Using VASP with r2SCAN, we computed the density and volume per atom of 8 crystals that contain ruthenium, and the table reports the results. The column for the mean atomic mass is derived from the formula rather than from the calculations.

| crystal | structure | density (g/cm³) | volume per atom (Å³) | mean atomic mass (u) |
|---|---|---|---|---|
| RuW | Amm2 | 15.911 | 14.9 | 142.5 |
| RuWGe2 | Heusler | 12.371 | 14.4 | 107.5 |
| Tl3Ru | P4_2/mnm | 12.134 | 24.4 | 178.6 |
| CoRu3 | Pmm2 | 11.670 | 12.9 | 90.5 |
| Al3Pt2Ru | Cmmm | 11.436 | 13.8 | 95.4 |
| BaRu2As2 | I4/mmm | 7.550 | 21.5 | 97.9 |
| HfVRu2O8 | P-4m2 | 6.370 | 12.2 | 46.6 |
| Co2NiRuSi8 | C2/m | 5.280 | 13.2 | 41.9 |

As a rule, though not without exceptions, the crystals with the larger volumes per atom also show the higher mean atomic masses. Compared with RuW, BaRu2As2 has a larger volume per atom (21.5 Å³ versus 14.9 Å³) but a mean atomic mass that is lower (97.9 u versus 142.5 u), contrary to the general tendency. The values of the volume per atom span a range between HfVRu2O8, at 12.2 Å³, and Tl3Ru, at 24.4 Å³.